The table below lists the volume per atom, density, elastic constant C33 and formation energy of 11 crystals that contain magnesium, which we calculate with PET-OMAD-S in UPET.

| crystal | structure | volume per atom (Å³) | density (g/cm³) | C33 (GPa) | formation energy (eV/atom) |
|---|---|---|---|---|---|
| Mg3CdSeS3 | R3m | 23.9 | 3.130 | 84.40 | −1.1748 |
| MgBeSe2 | P3m1 | 21.3 | 3.733 | 132.79 | −0.9146 |
| Mg3Cd3Se5S | P3m1 | 26.5 | 4.363 | 75.50 | −0.9043 |
| MgZnCdSe3 | P3m1 | 25.5 | 4.763 | 89.76 | −0.7979 |
| Mg6HgTe7 | R3m | 33.5 | 4.387 | 55.50 | −0.7244 |
| Mg2Zn2CdTe5 | I-4m2 | 31.3 | 4.933 | 55.04 | −0.5567 |
| Mg2AlAuTe4 | I-42m | 31.3 | 5.188 | 55.11 | −0.5063 |
| Mg2ZnAsP | P3m1 | 18.9 | 3.868 | 101.30 | −0.4958 |
| SrMg2InSn | I4mm | 27.3 | 4.506 | 76.91 | −0.4060 |
| Y3Mg2Sn | P-3m1 | 25.7 | 4.675 | 108.24 | −0.3777 |
| SrMg2AlIn | I4mm | 26.1 | 3.534 | 68.82 | −0.2193 |

Crystals with a larger volume per atom mostly have a lower elastic constant C33. The tendency does not hold for SrMg2InSn and SrMg2AlIn. With 27.3 Å³ against 26.1 Å³, SrMg2InSn has the larger volume per atom, yet its elastic constant C33 (76.91 GPa) is higher than that of SrMg2AlIn (68.82 GPa). On average, the elastic constant C33 comes to 55.22 GPa for the 3 crystals that contain tellurium and to 92.22 GPa for the rest. Of all crystals in the table, MgBeSe2 has the highest elastic constant C33 (132.79 GPa) and Mg2Zn2CdTe5 the lowest (55.04 GPa). Y3Mg2Sn and SrMg2AlIn show that a similar volume per atom (25.7 Å³ and 26.1 Å³) can go with clearly different elastic constants C33 (108.24 GPa and 68.82 GPa).